## Densities of states near the Fermi level of crystals that contain antimony

The table holds calculated densities of states near the Fermi level for 11 crystals that contain antimony. The method was r2SCAN, and the program was VASP 6.6.1. Structure relaxation was done earlier, with PBEsol. The mean atomic mass is not a calculated result. It follows from the formula.

| crystal | structure | mean atomic mass (u) | DOS within 0.2 eV of the Fermi level (states/eV per atom) |
|---|---|---|---|
| Ga2SbAs2P | I-4m2 | 74 | 0.38 |
| SnSbF | P-6m2 | 86 | 0.43 |
| In2SbP | R3m | 96 | 0.02 |
| GaInSbAs | R3m | 95 | 0.07 |
| TaSbSe5 | I4mm | 100 | 0.42 |
| ScNi2Sb | Heusler | 71 | 0.44 |
| Li3Ag3SbAs | P3m1 | 68 | 0.06 |
| SrAg4SbP | R3m | 96 | 0.14 |
| Zn3Pt3Sb2 | Pmm2 | 128 | 0.35 |
| MgSb2 | P2_1/m | 89 | 0.31 |
| SrTaZn4Sb4 | P2/m | 102 | 0.37 |

ScNi2Sb has the highest density of states near the Fermi level in the table, 0.44 states/eV per atom. The lowest density of states near the Fermi level belongs to In2SbP, with 0.02 states/eV per atom. There is no clear connection between the mean atomic mass and the density of states near the Fermi level in these data.